This table lists the minimum optical phonon frequency, density and maximum zone-centre phonon frequency without LO shift of 13 crystals that contain gold. All values were calculated with MACE-MPA-0 in MACE 0.3.16.

```json
[
  {"crystal": "Ca2ScAuO4", "structure": "P4/mmm", "min. optical phonon at Γ (cm⁻¹)": -155.2, "density (g/cm³)": 5.68, "max. phonon at Γ, no LO shift (cm⁻¹)": 587.1},
  {"crystal": "LiAuSb", "structure": "P4/nmm", "min. optical phonon at Γ (cm⁻¹)": -39.2, "density (g/cm³)": 7.81, "max. phonon at Γ, no LO shift (cm⁻¹)": 278.1},
  {"crystal": "Mg2AgAu", "structure": "P4/mmm", "min. optical phonon at Γ (cm⁻¹)": 50.0, "density (g/cm³)": 8.08, "max. phonon at Γ, no LO shift (cm⁻¹)": 233.9},
  {"crystal": "Al2Cu2Ag2Au3", "structure": "P3m1", "min. optical phonon at Γ (cm⁻¹)": 32.1, "density (g/cm³)": 11.45, "max. phonon at Γ, no LO shift (cm⁻¹)": 225.0},
  {"crystal": "CoCu2AuSn4", "structure": "P2/m", "min. optical phonon at Γ (cm⁻¹)": 45.7, "density (g/cm³)": 8.97, "max. phonon at Γ, no LO shift (cm⁻¹)": 209.2},
  {"crystal": "Ni3Au2Sb2", "structure": "Cm", "min. optical phonon at Γ (cm⁻¹)": 65.1, "density (g/cm³)": 11.22, "max. phonon at Γ, no LO shift (cm⁻¹)": 196.1},
  {"crystal": "Fe2CuAuSb2", "structure": "P-4m2", "min. optical phonon at Γ (cm⁻¹)": 60.5, "density (g/cm³)": 10.00, "max. phonon at Γ, no LO shift (cm⁻¹)": 181.9},
  {"crystal": "MnNiAuGe", "structure": "F-43m", "min. optical phonon at Γ (cm⁻¹)": 92.8, "density (g/cm³)": 10.60, "max. phonon at Γ, no LO shift (cm⁻¹)": 173.2},
  {"crystal": "Cu3AgAu2Sn2", "structure": "Amm2", "min. optical phonon at Γ (cm⁻¹)": 33.3, "density (g/cm³)": 11.13, "max. phonon at Γ, no LO shift (cm⁻¹)": 162.8},
  {"crystal": "AuPt", "structure": "R-3m", "min. optical phonon at Γ (cm⁻¹)": 60.6, "density (g/cm³)": 19.50, "max. phonon at Γ, no LO shift (cm⁻¹)": 150.6},
  {"crystal": "Au3Pd3Sn2", "structure": "P-6m2", "min. optical phonon at Γ (cm⁻¹)": 13.6, "density (g/cm³)": 13.23, "max. phonon at Γ, no LO shift (cm⁻¹)": 143.5},
  {"crystal": "Au8Pt", "structure": "I4/mmm", "min. optical phonon at Γ (cm⁻¹)": 62.7, "density (g/cm³)": 18.41, "max. phonon at Γ, no LO shift (cm⁻¹)": 121.6},
  {"crystal": "La2AgAu4Sn", "structure": "R-3m", "min. optical phonon at Γ (cm⁻¹)": 25.9, "density (g/cm³)": 11.36, "max. phonon at Γ, no LO shift (cm⁻¹)": 107.8}
]
```

AuPt has the highest density in the table, at 19.50 g/cm³. The lowest density belongs to Ca2ScAuO4, at 5.68 g/cm³. Across the table, a higher maximum zone-centre phonon frequency without LO shift tends to go with a lower density. Al2Cu2Ag2Au3 and MnNiAuGe are an example where the tendency fails: the maximum zone-centre phonon frequency without LO shift of Al2Cu2Ag2Au3 is higher (225.0 cm⁻¹ against 173.2 cm⁻¹), and still its density, 11.45 g/cm³, is higher than the 10.60 g/cm³ found for MnNiAuGe. Likewise, the maximum zone-centre phonon frequency without LO shift of AuPt (150.6 cm⁻¹) is higher than the maximum zone-centre phonon frequency without LO shift of La2AgAu4Sn (107.8 cm⁻¹), whereas the density of AuPt (19.50 g/cm³) is higher than that of La2AgAu4Sn (11.36 g/cm³). In the phonon table, a negative frequency stands for an imaginary one. If you see such a value, the structure is not stable in the form given here. Some of the crystals listed exist only on paper. Calculations like these do not show which of them can be made.